Minimum direct gap and effective electron mass across crystals that contain aluminium

We look at 9 crystals that contain aluminium. Their minimum direct gap and effective electron mass were calculated with PBEsol. The code was FLEUR. These calculations start from structures relaxed with PBE. Mean atomic mass comes from the formula alone. No calculation is needed.

| crystal | structure | minimum direct gap (eV) | mean atomic mass (u) | electron mass (mₑ) |
|---|---|---|---|---|
| Al3Sb2As | P3m1 | 0.3 | 67 | 0.076 |
| AlGaAg2O4 | P-3m1 | 2.0 | 47 | 0.364 |
| InAlN2 | R-3m | 2.1 | 42 | 0.169 |
| YAl2InN4 | Cmmm | 1.3 | 39 | 0.148 |
| AlInO3 | R-3c | 1.9 | 38 | 0.260 |
| LaYAl2O6 | R32 | 4.5 | 38 | 1.297 |
| YScAl2N4 | Cmmm | 0.7 | 30 | 0.236 |
| Ca3Al2N4 | C2/c | 2.5 | 26 | 1.299 |
| AlH3 | R-3c | 2.1 | 8 | 0.298 |

The effective electron mass ranges from 0.076 mₑ for Al3Sb2As to 1.299 mₑ for Ca3Al2N4. Minimum direct gap and effective electron mass tend to go together. Where the minimum direct gap is larger, the effective electron mass is usually larger too. Compare InAlN2 with AlInO3. InAlN2 has the larger minimum direct gap: 2.1 eV against 1.9 eV. Its effective electron mass is smaller, though: 0.169 mₑ against 0.260 mₑ.